Table of volume per atom and density: crystals that contain caesium

MACE-MPA-0+D3(BJ) calculations in MACE gave the volume per atom and density listed here for 8 crystals that contain caesium. The mean atomic mass is not a calculated result but follows from the formula.

```
crystal,structure,volume per atom (Å³),mean atomic mass (u),density (g/cm³)
Cs3ZnCl5,I4/mcm,34.6,71.3,3.423
Cs2InAgCl6,Fm-3m,29.3,70.1,3.974
CsSb2Se4,P-1,30.6,98.9,5.369
Cs3AuGe4,Pmmn,35.9,110.8,5.119
Cs2PbO3,Cmcm,22.7,86.8,6.364
CsClO4,F-43m,21.0,38.7,3.055
CsPbCl3,Pnma,33.2,89.3,4.460
CsRbO2,Pmmn,24.8,62.6,4.194
```

Of all entries, Cs3AuGe4 has the largest volume per atom, at 35.9 Å³, while CsClO4 has the smallest, at 21.0 Å³. Broadly, mean atomic mass and volume per atom rise together, so a higher mean atomic mass usually means a larger volume per atom. CsSb2Se4 goes against this: its mean atomic mass is higher than that of Cs3ZnCl5 (98.9 u against 71.3 u), yet its volume per atom is smaller (30.6 Å³ against 34.6 Å³).